Each of the 11 crystals that contain magnesium in this table has its elastic constant C11, elastic constant C12 and effective hole mass given, calculated with LDA in VASP.

| crystal | C11 (GPa) | C12 (GPa) | hole mass (mₑ) |
|---|---|---|---|
| MgTe (zinc blende) | 48 | 34 | 0.40 |
| Mg2CdHg2Te5 (I-4m2) | 67 | 27 | 0.15 |
| Mg2CdHg2Se5 (I-4m2) | 82 | 36 | 0.14 |
| Mg2CdHg2S5 (I-4m2) | 96 | 44 | 0.33 |
| MgZn2Se3 (P3m1) | 102 | 46 | 0.27 |
| Mg5SeS4 (I4/mmm) | 154 | 45 | 0.46 |
| MgZrTlIr (F-43m) | 160 | 142 | 0.49 |
| Mg2ZnCdO4 (P3m1) | 180 | 110 | 1.08 |
| MgZn2CdO4 (P3m1) | 181 | 111 | 0.64 |
| MgZnSn2O6 (R3) | 313 | 150 | 1.93 |
| Mg2ZnO3 (P-3m1) | 350 | 110 | 1.07 |

The effective hole mass ranges from 0.14 mₑ for Mg2CdHg2Se5 up to 1.93 mₑ for MgZnSn2O6. Crystals with a higher elastic constant C11 mostly have a larger effective hole mass too. Compare Mg2CdHg2Se5 and MgTe. The elastic constant C11 of Mg2CdHg2Se5 is higher, 82 GPa against 48 GPa, but its effective hole mass is smaller: 0.14 mₑ against 0.40 mₑ. Split the table: 4 crystals contain oxygen. Their mean effective hole mass is 1.18 mₑ, against 0.32 mₑ for the rest.